The values of mean nearest-neighbour distance and density shown here for 11 crystals of space group Pm-3m were obtained from calculations with revTPSS, run in VASP 6.6.1. The mean atomic mass is not a result of the calculations, but follows directly from the chemical formula.

| crystal | mean nearest-neighbour distance (Å) | mean atomic mass (u) | density (g/cm³) |
|---|---|---|---|
| Cd4SeS3 | 2.758 | 78.1 | 6.181 |
| Sc3InC | 2.454 | 52.3 | 4.669 |
| Pb4TeS3 | 3.055 | 131.6 | 7.660 |
| MgNi3Si | 2.260 | 45.7 | 5.217 |
| MgCd3O4 | 2.325 | 53.2 | 7.028 |
| Te | 3.170 | 127.6 | 6.650 |
| Ca3PbO | 2.629 | 68.7 | 4.979 |
| Mg3CdO4 | 2.209 | 31.2 | 4.801 |
| Li4Mg8GaAg3 | 2.856 | 38.5 | 3.535 |
| Zr3HfN4 | 2.283 | 63.5 | 8.869 |
| Ca3BiN | 2.655 | 68.6 | 4.833 |

Of all the entries, Te reaches the largest mean nearest-neighbour distance and Mg3CdO4 the smallest, with 3.170 Å and 2.209 Å respectively. Crystals with a higher mean atomic mass tend to have a larger mean nearest-neighbour distance as well, though not in every case. The tendency does not hold for Zr3HfN4 and Li4Mg8GaAg3. Although the mean atomic mass of Zr3HfN4 is higher (63.5 u compared with 38.5 u), its mean nearest-neighbour distance of 2.283 Å is smaller than the 2.856 Å of Li4Mg8GaAg3.